**Calculated densities of crystals of space group P6/mmm that contain nitrogen**

The following table contains calculated values of the densities for 16 crystals of space group P6/mmm that contain nitrogen. The calculations were carried out in the unnamed code with PBE. The mean atomic mass in the table is not a result of the calculations but follows from the formula.

| crystal | mean atomic mass (u) | density (g/cm³) |
|---|---|---|
| Hf2TaN3 | 97 | 12.4 |
| Ta3B2N | 96 | 11.0 |
| CsSn2N3 | 69 | 7.1 |
| MgSn4N | 86 | 6.1 |
| EuMoN2 | 69 | 5.8 |
| GaN | 42 | 5.7 |
| NbFe2N3 | 41 | 5.3 |
| Mg3Sn2N2 | 48 | 4.6 |
| Sc3BN2 | 29 | 3.7 |
| Zn2SiN3 | 33 | 3.6 |
| Ga3SbN2 | 60 | 3.6 |
| Zn2SnN3 | 49 | 3.6 |
| Zn2GeN3 | 41 | 3.5 |
| CaSi2N3 | 23 | 2.0 |
| Mg2Si3N | 24 | 1.6 |
| Mg3Si2N | 24 | 1.3 |

Crystals with a higher density mostly have a higher mean atomic mass as well. NbFe2N3 and Ga3SbN2 run against this tendency. Although NbFe2N3 has the higher density (5.3 g/cm³, compared with 3.6 g/cm³ for Ga3SbN2), its mean atomic mass of 41 u is lower than the 60 u of Ga3SbN2. The lower density of Ga3SbN2 compared with NbFe2N3 results from the room taken up by its atoms: the volume per atom is 27.7 Å³ for Ga3SbN2 against 12.8 Å³ for NbFe2N3. The mean atomic mass of Ga3SbN2 is in fact larger, but density is mass per volume, and the difference in volume is the greater effect.